The table lists the lattice parameter c and volume per atom of 6 crystals of space group Cmm2 that contain sulfur, calculated with LDA in GPAW.

```
crystal      c (Å)  volume per atom (Å³)
ZnIn2Se2S2  5.3861                23.890
NbAg3Te2S2  5.9721                26.817
VCu3Se2S2   5.3408                19.087
ZnCd3Se2S2  5.7572                23.855
ZnAl2Se2S2  5.3528                21.045
TaCu3Se2S2  5.4385                20.159
```

Broadly, volume per atom and lattice parameter c rise together, so a larger volume per atom usually means a larger lattice parameter c. Compare ZnIn2Se2S2 and ZnCd3Se2S2: the volume per atom is 23.890 Å³ against 23.855 Å³, so larger for ZnIn2Se2S2, but the lattice parameter c of ZnIn2Se2S2, 5.3861 Å, is smaller than the 5.7572 Å of ZnCd3Se2S2.